The table lists the minimum direct gap, electron affinity and ionisation energy of 11 films that contain silicon, calculated with PBE+D3(BJ) in VASP. All structures had been relaxed with PBE prior to the calculations.

```json
[
  {"crystal": "SnSiO4(110)", "crystal structure": "I4_1/amd", "film": "4.6 Å", "minimum direct gap (eV)": 1.7, "electron affinity (eV)": 6.1, "ionisation energy (eV)": 7.877},
  {"crystal": "Si4SO7(110)", "crystal structure": "–", "film": "12 Å, S at the surface", "minimum direct gap (eV)": 3.1, "electron affinity (eV)": 4.0, "ionisation energy (eV)": 7.110},
  {"crystal": "Si4SeO7(110)", "crystal structure": "–", "film": "12 Å, Se at the surface", "minimum direct gap (eV)": 2.7, "electron affinity (eV)": 3.9, "ionisation energy (eV)": 6.557},
  {"crystal": "SiO2(010)", "crystal structure": "Cc", "film": "13.2 Å", "minimum direct gap (eV)": 1.6, "electron affinity (eV)": 5.0, "ionisation energy (eV)": 6.538},
  {"crystal": "MgSiO3(100)", "crystal structure": "C2/m", "film": "15.6 Å", "minimum direct gap (eV)": 3.1, "electron affinity (eV)": 3.4, "ionisation energy (eV)": 6.526},
  {"crystal": "Si3GeC2(100)", "crystal structure": "Imm2", "film": "9.7 Å", "minimum direct gap (eV)": 0.7, "electron affinity (eV)": 4.7, "ionisation energy (eV)": 5.236},
  {"crystal": "SiC(10-10)", "crystal structure": "wurtzite", "film": "21.4 Å, H-capped", "minimum direct gap (eV)": 2.8, "electron affinity (eV)": 2.5, "ionisation energy (eV)": 4.916},
  {"crystal": "SnGeSiC(11-20)", "crystal structure": "P3m1", "film": "3.8 Å", "minimum direct gap (eV)": 0.8, "electron affinity (eV)": 4.0, "ionisation energy (eV)": 4.733},
  {"crystal": "Si3C(11-20)", "crystal structure": "P3m1", "film": "6.8 Å", "minimum direct gap (eV)": 0.6, "electron affinity (eV)": 4.5, "ionisation energy (eV)": 4.692},
  {"crystal": "SiSn(100)", "crystal structure": "Pmma", "film": "10.5 Å, H-capped", "minimum direct gap (eV)": 1.0, "electron affinity (eV)": 3.7, "ionisation energy (eV)": 4.516},
  {"crystal": "Al4SiC2(11-20)", "crystal structure": "–", "film": "7 Å, Si at the surface", "minimum direct gap (eV)": 0.6, "electron affinity (eV)": 3.8, "ionisation energy (eV)": 4.147}
]
```

A higher ionisation energy mostly goes with a larger minimum direct gap in this table. Compare SnSiO4(110) and MgSiO3(100): ionisation energy 7.877 eV against 6.526 eV, minimum direct gap 1.7 eV against 3.1 eV. Despite the higher ionisation energy, SnSiO4(110) has the smaller minimum direct gap. SiO2(010) and SiC(10-10) also go against the tendency. The ionisation energy of SiO2(010) is higher (6.538 eV vs. 4.916 eV), but its minimum direct gap (1.6 eV) is smaller than that of SiC(10-10) (2.8 eV). The highest ionisation energy belongs to SnSiO4(110), at 7.877 eV. The lowest ionisation energy belongs to Al4SiC2(11-20), at 4.147 eV.